Crystals that contain copper, mean nearest-neighbour distance and density of states near the Fermi level

The table holds the mean nearest-neighbour distance and density of states near the Fermi level of 6 crystals that contain copper. All values are my own calculations with BLYP, run in VASP.

<table>
<tr><th>crystal</th><th>mean nearest-neighbour distance (Å)</th><th>DOS within 0.2 eV of the Fermi level (states/eV per atom)</th></tr>
<tr><td>Al3Cu (I4/mmm)</td><td>2.824</td><td>0.34</td></tr>
<tr><td>CuPt (R-3m)</td><td>2.726</td><td>0.45</td></tr>
<tr><td>Al4Cu (R-3m)</td><td>2.724</td><td>0.40</td></tr>
<tr><td>Ti3Cu2W (P4/mmm)</td><td>2.714</td><td>1.25</td></tr>
<tr><td>Al2CuRh (P4mm)</td><td>2.567</td><td>0.45</td></tr>
<tr><td>ZrCuN2 (P3m1)</td><td>2.059</td><td>1.02</td></tr>
</table>

- There is a tendency for the density of states near the Fermi level to be lower in crystals whose mean nearest-neighbour distance is larger, but it does not hold for every pair.
- An exception I find is CuPt, whose mean nearest-neighbour distance (2.726 Å) is larger than that of Al4Cu (2.724 Å) while its density of states near the Fermi level (0.45 states/eV per atom) is higher than that of Al4Cu (0.40 states/eV per atom).
- The mean nearest-neighbour distance hardly differs between Al4Cu (2.724 Å) and Ti3Cu2W (2.714 Å), while the density of states near the Fermi level does, 0.40 states/eV per atom against 1.25 states/eV per atom.
- Of all entries, Al3Cu comes out with the largest mean nearest-neighbour distance (2.824 Å), while ZrCuN2 has the smallest (2.059 Å).